Results for crystals that contain silicon: maximum atomic spin moments

The table lists the maximum atomic spin moments of 7 crystals that contain silicon, calculated with PBEsol in GPAW. Unlike the other columns, the mean atomic mass comes directly from the formula, not from the calculations.

```
crystal,max. spin moment of an atom (μB),mean atomic mass (u)
MnSi (NiAs type),0.157,42
CoNi2Ir3Si3 (P3m1),0.621,93
Mn4SiGe3 (R3),1.079,58
CsFe2SiAs (I4mm),1.328,70
Mn2Al2SiGe (P4mm),1.653,44
MnCrFe8Si2B4 (I4/m),1.813,41
MnIrSi (Pnma),3.116,92
```

Across these crystals, the maximum atomic spin moment does not follow the mean atomic mass in any evident way. The mean atomic mass of CoNi2Ir3Si3, 93 u, is close to that of MnIrSi, 92 u. Their maximum atomic spin moments, 0.621 μB and 3.116 μB, are not. With 3.116 μB, MnIrSi shows the largest maximum atomic spin moment. MnSi shows the smallest, with 0.157 μB.